### Computed values of reflectance at 589 nm, refractive index at 193 nm and extinction coefficient at 589 nm in crystals that contain selenium

The table lists reflectance at 589 nm, refractive index at 193 nm and extinction coefficient at 589 nm for 6 crystals that contain selenium. All values were calculated with r2SCAN (shifted to the B3LYP gap) in VASP.

```
crystal       structure  reflectance at 589 nm (%)  refractive index at 193 nm  extinction coefficient at 589 nm
In4Cu4SeS7         Imm2                         22                        2.51                             0.314
CuBSeS              P-4                         22                        2.43                             0.000
CuBSeS       I2_12_12_1                         22                        2.38                             0.000
CuBSe2            I-42d                         23                        2.07                             0.000
In4Cu4Se5S3        Imm2                         24                        2.51                             0.341
In4Cu4Se7S         Imm2                         26                        2.56                             0.406
```

The extinction coefficient at 589 nm and the refractive index at 193 nm mostly rise together. Where the extinction coefficient at 589 nm is higher, the refractive index at 193 nm is usually higher too. Of the crystals in the table, 3 contain indium. Their mean extinction coefficient at 589 nm is 0.354. For the rest the mean is 0.000.